This table gathers 12 crystals of space group I-42m and gives the volume per atom and Debye temperature of each, as PET-OMat-S+D3(BJ) predicts them in UPET.

```
crystal	volume per atom (Å³)	elastic Debye temperature (K)
MgCu2GeTe4	27.83	198.9
Ga2CdGeAs4	24.12	271.5
Cd4TeSeS2	28.27	177.3
Ga2CdPbAs4	26.22	225.7
K2AlInTe4	32.30	169.3
Ga4Sb2AsP	25.06	296.3
Al4Sb2AsP	25.08	341.6
TlAgHg2Te4	34.97	134.4
Al2CuAgTe4	28.37	194.1
Ga2CdSnAs4	25.56	242.8
InAgHg2Te4	34.33	142.8
Li2CdSnS4	22.02	256.6
```

The highest Debye temperature belongs to Al4Sb2AsP (341.6 K) and the lowest to TlAgHg2Te4 (134.4 K). Sort the crystals by Debye temperature, and their volumes per atom mostly run the other way. With a Debye temperature of 341.6 K, Al4Sb2AsP outranks Li2CdSnS4 at 256.6 K. Its volume per atom, however, comes out larger: 25.08 Å³ for Al4Sb2AsP against 22.02 Å³ for Li2CdSnS4. The 6 crystals that contain tellurium have a mean Debye temperature of 169.5 K, while the others average 272.4 K.